Crystals of three elements, with density, band gap and mean nearest-neighbour distance

Calculated density, band gap and mean nearest-neighbour distance are tabulated for 13 crystals of three elements. Calculations were done with PBE+D3(BJ) in SIESTA.

```
crystal          density (g/cm³)  band gap (eV)  mean nearest-neighbour distance (Å)
ZnGeN2 (Pna2_1)             5.95            1.9                                1.917
Ga2AsN (P-4m2)              5.59            0.0                                2.159
GaInAs2 (P-4m2)             5.34            0.0                                2.535
ZnGeAs2 (I-42d)             5.13            0.0                                2.471
AlGa4As5 (R3m)              4.83            0.6                                2.476
Zn2SeS (P-4m2)              4.79            1.8                                2.363
K2AuP (Cmcm)                4.76            1.0                                2.844
AlInAs2 (P-4m2)             4.71            0.8                                2.520
MgZn2O3 (I-4m2)             4.66            1.6                                1.982
Ga2AsP (R3m)                4.64            1.0                                2.400
CdZnS2 (P-4m2)              4.45            1.6                                2.409
MgSiN2 (Pna2_1)             3.11            4.2                                1.832
Si2N2O (Cmc2_1)             2.84            5.4                                1.683
```

A tendency is seen: as the mean nearest-neighbour distance rises, the band gap mostly falls. Compare K2AuP (mean nearest-neighbour distance 2.844 Å, band gap 1.0 eV) with Ga2AsN (mean nearest-neighbour distance 2.159 Å, band gap 0.0 eV). K2AuP has the larger mean nearest-neighbour distance, yet the larger band gap. The 6 crystals that contain arsenic have a mean band gap of 0.4 eV, the others a mean of 2.5 eV.